Here are 9 films with (100) faces that contain silver. Their mean nearest-neighbour distance and surface energy were calculated with EAM in LAMMPS.

```
crystal       crystal structure    film  mean nearest-neighbour distance (Å)  surface energy (J/m²)
AlAg3(100)               I4/mmm   8.0 Å                               2.8299                   1.00
Al3Ag(100)                 C2/m   9.6 Å                               2.8085                   0.96
Ag(100)                    C2/m   5.9 Å                               2.8007                   1.08
AlAg(100)                  P2/m   3.7 Å                               2.7739                   1.22
Ag2Pd(100)                 C2/m   4.2 Å                               2.7183                   1.41
AgPd3(100)               I4/mmm   5.8 Å                               2.7152                   1.43
TiAgPd2(100)               Pmmn   4.6 Å                               2.6739                   1.36
Co3Ag(100)               I4/mmm   5.5 Å                               2.5519                   1.60
Ni5Ag2(100)                C2/m  15.3 Å                               2.5059                   1.51
```

The surface energy ranges from 0.96 J/m² for Al3Ag(100) to 1.60 J/m² for Co3Ag(100). Where the mean nearest-neighbour distance is larger, the surface energy is mostly lower. An exception: AlAg3(100) has a larger mean nearest-neighbour distance than Al3Ag(100) (2.8299 Å, 2.8085 Å), and still its surface energy is higher (1.00 J/m², 0.96 J/m²). Averaged over the 3 crystals that contain aluminium, the surface energy is 1.06 J/m², against 1.40 J/m² for the rest.